# Crystals that contain tellurium: band gaps

Calculations with revPBE+D3(BJ) in SIESTA gave the band gaps shown here. The set covers 19 crystals that contain tellurium. The mean atomic mass was not computed in these runs. It is set by the composition.

```
crystal       structure  band gap (eV)  mean atomic mass (u)
SrMgTeSe            R3m           2.20                    80
CaMgTeSe            R3m           2.06                    68
Zn3TeSeS             Cm           1.36                    72
CdTe           wurtzite           0.99                   120
Mg4As2Te          P-6m2           0.91                    54
MgCd2Te2Se         P3m1           0.78                    97
ZnCd2Te2Se         P3m1           0.70                   104
Cd5HgTe3S3           Pm           0.48                   103
Cd5HgTe2SeS3         Pm           0.42                    99
Ga8Te2Se3S3        P3m1           0.41                    72
Al8Te2Se3S3        P3m1           0.34                    50
Ga2TeSe             R3m           0.31                    87
Sb2Te3             Pnma           0.30                   125
In8Te2Se3S3        P3m1           0.20                    94
CdHg4Te4Se          R3m           0.00                   150
ZnHg4Te4Se          R3m           0.00                   146
CdHg2Te3           Imm2           0.00                   149
MgHg4Te4Se          R3m           0.00                   142
BeHg4Te4Se          R3m           0.00                   140
```

In most cases, where the band gap is larger, the mean atomic mass is lower. The trend fails for CdTe against Al8Te2Se3S3. Band gap: 0.99 eV and 0.34 eV. Mean atomic mass: 120 u and 50 u. The mean atomic mass of CdTe is higher despite the larger band gap. One element changes down a group: Al8Te2Se3S3 0.34 eV, Ga8Te2Se3S3 0.41 eV, In8Te2Se3S3 0.20 eV. The band gap does not move in one direction throughout. Mean band gap: 1.19 eV for the 5 crystals that contain magnesium, 0.39 eV for the others.